The band gap and effective electron mass of 7 crystals that contain germanium were calculated with mBJ by means of VASP 6.6.1. The values are reported in the table below. All calculations were performed on structures that had been relaxed with PBE beforehand. The mean atomic mass is included for comparison. It is obtained from the formula rather than from the calculations.

```json
[
  {"crystal": "Si2GeSnO8", "structure": "P1", "mean atomic mass (u)": 31.29, "band gap (eV)": 5.248, "electron mass (mₑ)": 1.006},
  {"crystal": "HfGeO4", "structure": "Pc", "mean atomic mass (u)": 52.52, "band gap (eV)": 5.179, "electron mass (mₑ)": 0.660},
  {"crystal": "SiGeSn2O8", "structure": "P1", "mean atomic mass (u)": 38.84, "band gap (eV)": 4.588, "electron mass (mₑ)": 0.856},
  {"crystal": "Mg2SiGeN4", "structure": "Pc", "mean atomic mass (u)": 25.67, "band gap (eV)": 4.534, "electron mass (mₑ)": 0.351},
  {"crystal": "HfSi4GeN8", "structure": "Pm", "mean atomic mass (u)": 33.97, "band gap (eV)": 3.813, "electron mass (mₑ)": 0.738},
  {"crystal": "Hf3Si2Ge2SnO16", "structure": "Pmm2", "mean atomic mass (u)": 46.32, "band gap (eV)": 3.309, "electron mass (mₑ)": 0.437},
  {"crystal": "GeSn3O8", "structure": "Pmmm", "mean atomic mass (u)": 46.40, "band gap (eV)": 2.044, "electron mass (mₑ)": 0.243}
]
```

The values of the effective electron mass extend from 0.243 mₑ, obtained for GeSn3O8, up to 1.006 mₑ, obtained for Si2GeSnO8. As a rule, though not without exceptions, the crystals with the larger effective electron masses are also those with the larger band gaps. The tendency does not hold for SiGeSn2O8 and HfGeO4. Here SiGeSn2O8 has the larger effective electron mass (0.856 mₑ, against 0.660 mₑ for HfGeO4), but its band gap, 4.588 eV, is smaller than the 5.179 eV found for HfGeO4.